**Table of densities of states near the Fermi level for crystals of space group Cm**

Here we look at 7 crystals of space group Cm. Their densities of states near the Fermi level were calculated in VASP with AM05, and the table below shows the results. Before these calculations, all structures were relaxed with a different method, PBE. The mean atomic mass is included for comparison. It follows from the formula rather than from any calculation.

```
crystal      mean atomic mass (u)  DOS within 0.2 eV of the Fermi level (states/eV per atom)
Ru2MoSi4Ge2                    62                                                      0.365
Nb2MoSi4Ge2                    60                                                      0.309
Zr4HfC2N3                      61                                                      0.251
TaSi3C4                        39                                                      0.220
W2MoSi4Ge2                     80                                                      0.131
Si2GeC                         35                                                      0.130
W2Si3Ge                        87                                                      0.118
```

As for the density of states near the Fermi level, the two ends of the range are marked by Ru2MoSi4Ge2 with 0.365 states/eV per atom and by W2Si3Ge with 0.118 states/eV per atom. The density of states near the Fermi level and the mean atomic mass do not appear to be related in any clear way for these crystals. With densities of states near the Fermi level of 0.131 states/eV per atom and 0.130 states/eV per atom, W2MoSi4Ge2 and Si2GeC are practically alike in this respect, but their mean atomic masses of 80 u and 35 u are clearly apart. For the 3 crystals in the table that contain molybdenum, the density of states near the Fermi level averages 0.268 states/eV per atom. The other crystals have a mean density of states near the Fermi level of 0.180 states/eV per atom.